Crystals that contain indium and their band gaps

We calculated the band gaps of 18 crystals that contain indium with HSE06 in VASP. The results are collected in the table below. The crystal structures were relaxed beforehand with a different method, PBE. The mean atomic mass in the table is not a result of the calculations. It follows directly from the chemical formula.

```
crystal	band gap (eV)	mean atomic mass (u)
In4SbAs3 (P-43m)	0.00	101
Ga3InAsP3 (P3m1)	1.40	61
ScInO3 (P6_3/mmc)	3.70	42
ScInN2 (Pna2_1)	3.01	47
AlIn2AsP2 (Imm2)	1.68	66
Ga2InSbAs2 (P3m1)	0.00	88
GaIn2AsN2 (P3m1)	0.00	67
InPS3 (Immm)	2.33	48
InBSbAs (Pmm2)	0.00	81
In2Ge2O7 (C2/m)	3.47	44
In6As5P (Cm)	0.34	91
ScAl2InN4 (Pm)	3.30	34
YIn2N3 (P-3m1)	1.73	60
Sc10GaInN12 (C2/m)	1.48	33
In2O3 (R-3c)	2.44	56
AlGaIn2O6 (P-6m2)	3.22	42
InS (Pnnm)	2.30	73
ScGa2InO6 (Cm)	3.55	40
```

If we take the 7 crystals that contain arsenic, their average band gap is 0.49 eV. The remaining crystals average 2.78 eV. As a rule of thumb for this table, the larger the band gap, the lower the mean atomic mass. Not every pair of crystals follows it. ScInN2 and Sc10GaInN12 do not follow this tendency. ScInN2 has the larger band gap (3.01 eV against 1.48 eV), but its mean atomic mass is higher (47 u against 33 u).

Some of these crystals exist only on paper. Calculations like these do not show which of them can be made.